Data set of films that contain niobium: work function and density of states near the Fermi level

Each row of the table is one of 6 films that contain niobium, and the columns give its work function and density of states near the Fermi level. The numbers were calculated in VASP with r2SCAN+rVV10. All crystal structures were first relaxed with LDA, and the calculations were then done on those structures.

```
crystal         crystal structure                    film  work function (eV)  DOS within 0.2 eV of the Fermi level (states/eV per atom)
NbSiC2(10-10)              P6_3mc                  11.0 Å                4.13                                                      0.239
Zr2NbB6(11-20)                  –  9 Å, Nb at the surface                4.90                                                      0.269
TaNb2CN2(010)                Immm                   6.6 Å                3.29                                                      0.580
TiNb2Al9(100)                C2/m                   6.8 Å                4.42                                                      0.594
TiTaNbMo3(010)               Cmm2                   6.8 Å                4.86                                                      1.104
Ta3Nb2(001)                  C2/m                  10.3 Å                3.80                                                      1.155
```

Within this set, there is no clear link between density of states near the Fermi level and work function. The work function ranges from 3.29 eV for TaNb2CN2(010) to 4.90 eV for Zr2NbB6(11-20).